For 13 crystals of four elements we calculated the formation energy, density and volume per atom with LDA in GPAW. The values are set out in the following table.

```
crystal             formation energy (eV/atom)  density (g/cm³)  volume per atom (Å³)
HfTaNbC3 (P3m1)                         -0.815             12.1                  11.1
Ni4AgAuSn4 (Pm)                         -0.236             10.5                  16.1
La2GaInAg4 (R-3m)                       -0.326              8.8                  21.1
Al8Ni6CuPt (Pmmm)                       -0.679              7.2                  11.9
YScGa10Ni2 (Pmmm)                       -0.525              7.1                  15.8
Sr2NbAlO6 (Fm-3m)                       -3.426              5.7                  11.4
AlGaIn2Sb4 (Pmm2)                       -0.108              5.5                  30.4
Ba2Sr2CaO5 (Cm)                         -2.938              5.5                  17.4
CsPbI2Br (Pmmm)                         -1.357              5.4                  41.3
CaGaGeH (P3m1)                          -0.533              4.6                  16.5
AlGaInP3 (P3m1)                         -0.386              3.9                  21.5
Mg2Zn2TeS3 (P3m1)                       -0.956              3.8                  22.2
Mg2SnPCl3 (P4/mmm)                      -1.172              3.3                  21.9
```

Crystals whose volume per atom is larger mostly show a lower density. This does not hold for every pair. Ni4AgAuSn4 has the larger volume per atom (16.1 Å³ against 11.4 Å³ for Sr2NbAlO6), yet its density is higher: 10.5 g/cm³ against 5.7 g/cm³.

For Ni4AgAuSn4, the mean atomic mass is 101.4 u, against 39.1 u for Sr2NbAlO6. That is why Ni4AgAuSn4 is the denser crystal, even though its volume per atom is the larger. Another exception concerns AlGaIn2Sb4 and AlGaInP3. Although AlGaIn2Sb4 has the larger volume per atom of the two, 30.4 Å³ as opposed to 21.5 Å³, its density of 5.5 g/cm³ is higher than the 3.9 g/cm³ found for AlGaInP3. AlGaIn2Sb4 is the denser of the two despite its larger volume per atom, because its atoms are heavier on average: 101.7 u against 50.7 u for AlGaInP3. CsPbI2Br shows the largest volume per atom in the table, at 41.3 Å³, whilst HfTaNbC3 shows the smallest, at 11.1 Å³.